# Band gaps of crystals of four elements

Using GPAW with WC, we obtained the band gaps of 8 crystals of four elements, listed below. The crystal structures were relaxed beforehand with PBEsol. Unlike the other columns, the mean atomic mass follows from the composition. As is usual for WC, the band gaps are expected to be smaller than measured.

| crystal | mean atomic mass (u) | band gap (eV) |
|---|---|---|
| Ga5InSb5As (Pmm2) | 95.6 | 0.00 |
| CoNiPt4Ru2 (R-3m) | 137.5 | 0.00 |
| AlGaCu2Te4 (I-4) | 91.8 | 0.65 |
| Li2WGeO6 (P4/m) | 36.6 | 1.65 |
| ZrSi5Ge3C3 (Pm) | 40.5 | 0.00 |
| YScNb2O8 (P2) | 37.3 | 3.34 |
| Al2BSb2As (Cm) | 63.9 | 0.27 |
| Cd2HgTe2Se (I-4m2) | 126.6 | 0.00 |

With almost equal mean atomic masses of 36.6 u and 37.3 u, Li2WGeO6 and YScNb2O8 still differ clearly in band gap: 1.65 eV against 3.34 eV. Crystals with a higher mean atomic mass tend to have a smaller band gap. An exception appears for AlGaCu2Te4 and ZrSi5Ge3C3, where AlGaCu2Te4 has the higher mean atomic mass (91.8 u against 40.5 u) but a larger band gap (0.65 eV against 0.00 eV).